I computed the volume per atom, density and formation energy of 7 crystals of space group Fmm2 at the PBEsol level with VASP, and the table below summarizes the values. Unlike the other columns, the mean atomic mass was not calculated but obtained from the formula.

```
crystal,mean atomic mass (u),volume per atom (Å³),density (g/cm³),formation energy (eV/atom)
In3Au12Sb,176.9,18.152,16.179,-0.100
Cu3Ag2Au,100.6,15.311,10.906,0.260
TiTa3Zn2Si2,97.2,15.061,10.717,-0.226
Al2Ga2Bi3As,111.9,29.324,6.337,-0.008
Ba3Ti2O7,51.6,14.016,6.119,-3.191
Al3Cu2Ag,52.7,14.673,5.959,-0.104
AlGa3As2N2,51.8,16.218,5.299,-0.265
```

In general, the volume per atom is larger where the mean atomic mass is higher, though not in every case. This does not hold for TiTa3Zn2Si2 and AlGa3As2N2. Although the mean atomic mass of TiTa3Zn2Si2 is higher (97.2 u compared with 51.8 u), its volume per atom of 15.061 Å³ is smaller than the 16.218 Å³ of AlGa3As2N2. The smallest volume per atom in this set is that of Ba3Ti2O7 (14.016 Å³), and the largest is that of Al2Ga2Bi3As (29.324 Å³).